The density and mean nearest-neighbour distance of crystals that contain bismuth

For this report I calculated the density and mean nearest-neighbour distance of 15 crystals that contain bismuth with PBE, using VASP, and the results are collected in the table.

```json
[
  {"crystal": "ZnCdBi4O12", "structure": "Pm", "density (g/cm³)": 7.7, "mean nearest-neighbour distance (Å)": 2.1328},
  {"crystal": "Ag3Bi2PSe6", "structure": "P-3m1", "density (g/cm³)": 7.3, "mean nearest-neighbour distance (Å)": 2.8416},
  {"crystal": "Ba3SrBiSb", "structure": "Imm2", "density (g/cm³)": 5.2, "mean nearest-neighbour distance (Å)": 3.5829},
  {"crystal": "TiZnBi2", "structure": "P3m1", "density (g/cm³)": 7.1, "mean nearest-neighbour distance (Å)": 2.7905},
  {"crystal": "Ba8Bi2AsP", "structure": "Amm2", "density (g/cm³)": 5.3, "mean nearest-neighbour distance (Å)": 3.4480},
  {"crystal": "BiF3", "structure": "P6_3/mmc", "density (g/cm³)": 8.3, "mean nearest-neighbour distance (Å)": 2.3744},
  {"crystal": "Sn4BiSb3O14", "structure": "R-3m", "density (g/cm³)": 7.0, "mean nearest-neighbour distance (Å)": 2.1442},
  {"crystal": "NiCuSnBi", "structure": "Pmm2", "density (g/cm³)": 9.5, "mean nearest-neighbour distance (Å)": 2.6032},
  {"crystal": "Al8Bi4AsP3", "structure": "R3m", "density (g/cm³)": 4.7, "mean nearest-neighbour distance (Å)": 2.5021},
  {"crystal": "Ni3Sn3Bi", "structure": "Cm", "density (g/cm³)": 9.2, "mean nearest-neighbour distance (Å)": 2.6347},
  {"crystal": "BiVO4", "structure": "Cmmm", "density (g/cm³)": 6.8, "mean nearest-neighbour distance (Å)": 1.9613},
  {"crystal": "CsZr2BiO6", "structure": "P4/mmm", "density (g/cm³)": 7.0, "mean nearest-neighbour distance (Å)": 2.2511},
  {"crystal": "Na6BiN", "structure": "P-6m2", "density (g/cm³)": 3.0, "mean nearest-neighbour distance (Å)": 2.7307},
  {"crystal": "SiPbBi2", "structure": "P3m1", "density (g/cm³)": 9.1, "mean nearest-neighbour distance (Å)": 3.0202},
  {"crystal": "In4Bi3Sb", "structure": "P4mm", "density (g/cm³)": 8.2, "mean nearest-neighbour distance (Å)": 3.1176}
]
```

As far as this table shows, the density does not follow the mean nearest-neighbour distance in any obvious way. The 3 crystals that contain tin have a mean density of 8.6 g/cm³, while the others have a mean of 6.6 g/cm³. I found the highest density for NiCuSnBi, at 9.5 g/cm³, while the lowest belongs to Na6BiN, at 3.0 g/cm³.